Calculated density and lattice parameter a of crystals of space group P3m1 that contain nitrogen

Using VASP and HSE06, we obtained the density and lattice parameter a of 7 crystals of space group P3m1 that contain nitrogen, listed in the table that follows. The mean atomic mass is not produced by the calculations but is fixed by the formula.

| crystal | density (g/cm³) | mean atomic mass (u) | a (Å) |
|---|---|---|---|
| InAlN2 | 5.481 | 42 | 3.3074 |
| Al3InN4 | 4.514 | 31 | 3.2022 |
| GaAl3N4 | 4.036 | 26 | 3.1242 |
| GaAlN2 | 4.780 | 31 | 3.1384 |
| AlGa2N3 | 5.225 | 35 | 3.1569 |
| ScBN2 | 3.429 | 21 | 3.0799 |
| Al3Ga2InN6 | 5.045 | 35 | 3.1932 |

On the whole, the mean atomic mass rises with the density. Looking at the density, the largest value belongs to InAlN2 (5.481 g/cm³) and the smallest to ScBN2 (3.429 g/cm³).